Crystals of three elements: density, volume per atom and density of states near the Fermi level

The table lists the density, volume per atom and density of states near the Fermi level of 13 crystals of three elements, calculated with PBE in Quantum ESPRESSO 7.5. Mean atomic masses come from the chemical formulas, not from the calculations.

```
crystal    structure  density (g/cm³)  volume per atom (Å³)  mean atomic mass (u)  DOS within 0.2 eV of the Fermi level (states/eV per atom)
Pb2SbCl       P4/mmm             7.30                  32.5                   143                                                        0.3
Si2Bi2O       I4/mmm             5.30                  30.7                    98                                                        0.4
Cu2Hg2N       P4/mmm            10.12                  17.8                   108                                                        0.4
CaRu2P2       I4/mmm             6.19                  16.3                    61                                                        0.3
PdRuSi4         R-3m             5.64                  15.7                    53                                                        0.4
Ni2SeS         P-6m2             6.55                  14.5                    57                                                        0.7
VW2Si6          C2/m             8.09                  13.4                    65                                                        0.3
Mn3Fe5Pt2       R-3m            10.85                  12.8                    83                                                        1.4
NiRuSi3         I4mm             6.39                  12.7                    49                                                        0.6
TaCo2Cu       P4/mmm            11.88                  12.7                    91                                                        0.6
CoPdSi2         P2_1             7.30                  12.6                    55                                                        0.4
Zr2TiN3         Immm             6.64                  11.4                    45                                                        0.4
GaBC           P-6m2             4.70                  10.9                    31                                                        0.3
```

The largest volume per atom in the table belongs to Pb2SbCl (32.5 Å³), the smallest to GaBC (10.9 Å³). As the volume per atom rises, the mean atomic mass mostly rises too, though not in every case. PdRuSi4 runs against this trend: its volume per atom is larger than that of TaCo2Cu (15.7 Å³ against 12.7 Å³), yet its mean atomic mass, at 53 u, is lower than the 91 u of TaCo2Cu.